# Table of minimum direct gap, mean nearest-neighbour distance, electron affinity and surface energy, films that contain hafnium

This table holds minimum direct gap, mean nearest-neighbour distance, electron affinity and surface energy for 13 films that contain hafnium, all calculated in VASP at the r2SCAN level.

```
crystal         crystal structure    film  minimum direct gap (eV)  mean nearest-neighbour distance (Å)  electron affinity (eV)  surface energy (J/m²)
HfO2(100)                P4_2/nmc   7.1 Å                    4.402                               2.0039                   1.784                    1.3
Sc2HfGeO7(010)                 Cm   4.4 Å                    3.871                               1.8724                   2.169                    1.4
HfSiC2(11-20)                P3m1   8.4 Å                    1.559                               1.9093                   2.423                    1.5
ZrHfO4(010)                    Pc   5.2 Å                    4.423                               1.9946                   3.188                    1.3
SrHfSb2(11-20)               R-3m   4.2 Å                    1.200                               2.9253                   3.235                    0.6
HfTiO4(010)              P2_12_12   5.1 Å                    3.359                               1.8609                   3.654                    1.3
HfSnO4(001)                P2_1/c  10.7 Å                    3.028                               2.0091                   3.943                    1.6
Zr2HfS6(11-20)              P-3m1   9.4 Å                    0.813                               2.4855                   4.875                   -0.2
HfSnS4(110)                  Imma  10.3 Å                    1.437                               2.4471                   5.026                    0.4
Zr2HfTiO8(010)               Cmmm  10.3 Å                    2.067                               1.9882                   5.167                    1.1
HfSiO4(010)                  Cmmm   9.8 Å                    1.729                               1.8482                   5.380                    1.7
HfGeO4(010)                  Cmmm   9.9 Å                    1.485                               1.9318                   5.806                    1.5
HfTiS4(010)                  Cmmm   8.4 Å                    0.712                               2.3594                   5.886                    0.2
```

Mean nearest-neighbour distance and surface energy tend to move in opposite directions: where mean nearest-neighbour distance is larger, surface energy is usually lower. HfSnO4(001) and HfTiO4(010) break the pattern. Mean nearest-neighbour distance: 2.0091 Å for HfSnO4(001), 1.8609 Å for HfTiO4(010). Surface energy: 1.6 J/m² for HfSnO4(001), 1.3 J/m² for HfTiO4(010), so the surface energy of HfSnO4(001) is higher. The 3 crystals that contain sulfur have a mean surface energy of 0.1 J/m². The others average 1.3 J/m².